### Calculated ionisation energy, band gap and electron affinity of films with (010) faces that contain nitrogen

Below are the ionisation energy, band gap and electron affinity of 8 films with (010) faces that contain nitrogen. All values come from HSE06@PBE calculations run in GPAW 26.7.0. The crystal structures used here had been relaxed beforehand with PBEsol.

| crystal | crystal structure | film | ionisation energy (eV) | band gap (eV) | electron affinity (eV) |
|---|---|---|---|---|---|
| GaInN2(010) | Cm | 15.1 Å | 6.26 | 1.8 | 4.5 |
| Ta3N5(010) | Cmcm | 10.2 Å | 6.86 | 2.6 | 4.3 |
| AlIn2N3(010) | Imm2 | 10.2 Å | 5.88 | 1.6 | 4.2 |
| B4PN3(010) | Cm | 4.1 Å | 6.81 | 2.8 | 4.1 |
| Si2CN4(010) | P2_1/m | 6.9 Å | 6.06 | 2.2 | 3.9 |
| SiGeN2O(010) | Cc | 5.6 Å | 7.25 | 3.4 | 3.8 |
| AlGa2N3(010) | Imm2 | 18.9 Å | 6.80 | 3.5 | 3.3 |
| AlBN2(010) | Cm | 6.8 Å | 5.45 | 3.1 | 2.4 |

For the band gap, the range runs from 1.6 eV for AlIn2N3(010) up to 3.5 eV for AlGa2N3(010). Crystals with a larger electron affinity tend to have a smaller band gap, though not in every case. The trend does not hold for GaInN2(010) and AlIn2N3(010). The electron affinity is 4.5 eV for GaInN2(010) and 4.2 eV for AlIn2N3(010), while the band gap is 1.8 eV for GaInN2(010), which is larger than the 1.6 eV of AlIn2N3(010).